The table we put together listed the maximum gap near the Fermi level, distance to the site's neighbours, maximum atomic spin moment and change in volume per atom of 9 point defects in crystals that contain aluminium, all calculated with PBEsol in Quantum ESPRESSO 7.5.

```
crystal,crystal structure,defect,max. gap near the Fermi level (eV),mean distance to neighbours (Å),max. spin moment of an atom (μB),change in volume (%)
Y2AlGaO6,R3,"Hf-doped, cell of 40 atoms",3.938,2.172,0.125,-1.19
ScAlIn2O6,R3,25% Ge,1.902,2.153,0.161,-1.12
AlInCu2O4,P2/m,"N-doped, cell of 32 atoms",1.292,1.968,0.133,0.27
Ca4Al6O13,I-43m,3.85% N,2.144,1.861,0.566,0.39
Rb2Al2As2O7,Imm2,7.14% N,2.612,1.849,0.555,1.11
SrLaAlO4,I4mm,"Hg-doped, cell of 35 atoms",2.217,2.182,0.240,4.75
ScAl2InN4,I-4,"25% Cd, −1% biaxial strain in the (001) plane",1.671,2.195,0.157,4.96
ScAl3N4,Pm,6.25% Si,1.610,2.349,0.204,4.99
AlBO3,R-3c,"Pb-doped, cell of 40 atoms",3.849,2.254,0.182,6.74
```

When we lined up distance to the site's neighbours against change in volume per atom, the crystals with a larger distance to the site's neighbours mostly had a larger change in volume per atom too, though not in every case. One exception was Hf-doped Y2AlGaO6 against Rb2Al2As2O7 with 7.14% N. Hf-doped Y2AlGaO6 had the larger distance to the site's neighbours (2.172 Å against 1.849 Å), yet its change in volume per atom was smaller, −1.19 % against 1.11 %. Hf-doped Y2AlGaO6 had a distance to the site's neighbours of 2.172 Å and Hg-doped SrLaAlO4 one of 2.182 Å, nearly equal, yet the change in volume per atom of Hf-doped Y2AlGaO6 was −1.19 % and that of Hg-doped SrLaAlO4 was 4.75 %.